The table lists the outward shift of the neighbours, defect formation energy and maximum shift of a host atom of 13 point defects in crystals that contain tin, which we calculate with SevenNet-0 in SevenNet.

| crystal | crystal structure | defect | mean outward shift of neighbours (Å) | defect formation energy (eV) | max. shift of a host atom (Å) |
|---|---|---|---|---|---|
| Ba2TiSnO6 | Amm2 | Ba vacancy, cell of 29 atoms | 0.1 | 8.288 | 0.147 |
| Sn3N4 | Fd-3m | Sn vacancy (6-fold site), cell of 27 atoms | 0.1 | 7.311 | 0.132 |
| Mg4SiSnO8 | F-43m | O vacancy (next to 1 Si), cell of 27 atoms | 0.0 | 6.446 | 0.170 |
| SnSiO4 | Cmmm | O vacancy (3-fold site), cell of 23 atoms | 0.1 | 4.263 | 0.228 |
| Ge4SnC3 | P3m1 | Sn vacancy, cell of 31 atoms | 0.0 | 2.537 | 0.244 |
| Si7Sn | P3m1 | Si vacancy (site 1 of 7), cell of 31 atoms | -0.1 | 2.411 | 0.192 |
| SiSn | R-3m | Sn vacancy (next to 3 Si and 1 Sn), cell of 31 atoms | -0.3 | 2.394 | 0.317 |
| ScAgSn | P-62m | Sn vacancy (next to 6 Ag and 3 Sc), cell of 26 atoms | -0.3 | 1.152 | 0.683 |
| SnO2 | P4_2/nmc | O vacancy, cell of 23 atoms | -0.1 | 0.960 | 0.216 |
| SiGe5Sn2 | P3m1 | Ge vacancy (site 5 of 5), −2.4% biaxial strain in the (0001) plane, cell of 31 atoms | -0.5 | 0.579 | 2.112 |
| GeSn | P3m1 | Sn vacancy (next to 4 Sn), cell of 31 atoms | -0.5 | 0.447 | 0.505 |
| CuPd2Sn | P4/mmm | Cu vacancy, cell of 31 atoms | 0.0 | 0.179 | 0.078 |
| InAg6Sn | Pmm2 | In-on-Ag antisite (site 1 of 4), cell of 32 atoms | 0.0 | -0.304 | 0.049 |

The outward shift of the neighbours and the maximum shift of a host atom tend to run in opposite directions: where the outward shift of the neighbours is larger, the maximum shift of a host atom is usually smaller. The O vacancy in SnSiO4 departs from this tendency. Its outward shift of the neighbours is larger than that of the Cu vacancy in CuPd2Sn (0.1 Å against 0.0 Å), but its maximum shift of a host atom is larger (0.228 Å against 0.078 Å). The mean maximum shift of a host atom is 0.954 Å among the 3 crystals that contain germanium and 0.221 Å among the others. The largest value of the maximum shift of a host atom belongs to the Ge vacancy in SiGe5Sn2 (2.112 Å) and the smallest to the In-on-Ag antisite in InAg6Sn (0.049 Å). We treat all defects as neutral and compute their energies for atoms exchanged with the pure elements.